Listed below are 12 crystals that contain copper with their formation energy, volume per atom and net spin moment per atom. The values were calculated in the unnamed code at the PBEsol level.

\begin{tabular}{lrrr}
\hline
crystal & formation energy (eV/atom) & volume per atom (Å³) & net moment per atom (μB) \\
\hline
Fe3CoCuPd (Amm2) & 0.0629 & 11.77 & 1.63 \\
Co9CuAg2 (Pm) & 0.2072 & 11.56 & 1.20 \\
Co2Ni2Cu (R-3m) & 0.0541 & 10.57 & 0.88 \\
CoCu4Ru (P4/mmm) & 0.8500 & 13.71 & 0.49 \\
CoCu2Ag2Rh3 (P1) & 0.2200 & 13.52 & 0.36 \\
CeCuSn (P6\_3/mmc) & -0.4351 & 22.27 & 0.31 \\
TiCu3 (Cu3Au type) & 0.1170 & 12.84 & 0.22 \\
RbCuBr3 (Pbcn) & -0.9986 & 28.54 & 0.16 \\
NiCuO4 (Imma) & -0.4345 & 10.61 & 0.11 \\
Al2CoCu (P4/mmm) & -0.4264 & 12.06 & 0.08 \\
MgZnCuO3 (P3m1) & -1.4753 & 11.59 & 0.07 \\
Zn5Cd2CuO8 (P3m1) & -1.1786 & 12.65 & 0.03 \\
\hline
\end{tabular}

Where the net spin moment per atom was larger, the formation energy was usually higher too. One counterexample was Fe3CoCuPd, whose net spin moment per atom of 1.63 μB was larger than that of CoCu4Ru, at 0.49 μB. Its formation energy, 0.0629 eV/atom, was nevertheless lower than the 0.8500 eV/atom found for CoCu4Ru. No crystal in the table had a formation energy above that of CoCu4Ru, which was 0.8500 eV/atom, or below that of MgZnCuO3, which was −1.4753 eV/atom. The 3 crystals that contain oxygen had a mean formation energy of −1.0295 eV/atom, the others one of −0.0388 eV/atom.